# Calculated defect formation energy and gap between filled and empty levels for point defects in crystals that contain germanium

Collected here are 6 point defects in crystals that contain germanium together with their defect formation energy and gap between filled and empty levels, as calculated in VASP with PBE.

| crystal | crystal structure | defect | defect formation energy (eV) | gap between filled and empty levels (eV) |
|---|---|---|---|---|
| SiGeSn2 | R3m | Sn-on-Ge antisite, cell of 28 atoms | 0.17 | 0.00 |
| Si3Ge5 | P3m1 | Si vacancy (site 2 of 3), cell of 31 atoms | 2.09 | 0.00 |
| Si2GeSn | P-4m2 | Si-on-Ge antisite, cell of 32 atoms | 0.02 | 0.09 |
| Ge3N4 | Fd-3m | Ge vacancy (4-fold site), cell of 27 atoms | 7.49 | 0.34 |
| GeSb2Te2S2 | – | S-on-Te antisite (next to 3 Sb), sheet, cell of 28 atoms | -0.18 | 0.08 |
| Ru4Si3Ge | R3 | Ru vacancy (next to 1 Ge, 6 Ru and 6 Si), cell of 31 atoms | 1.48 | 0.00 |

Knowing the gap between filled and empty levels of one of these crystals tells us little about its defect formation energy.

All defects considered here are neutral, with energies given for atoms exchanged with the pure elements.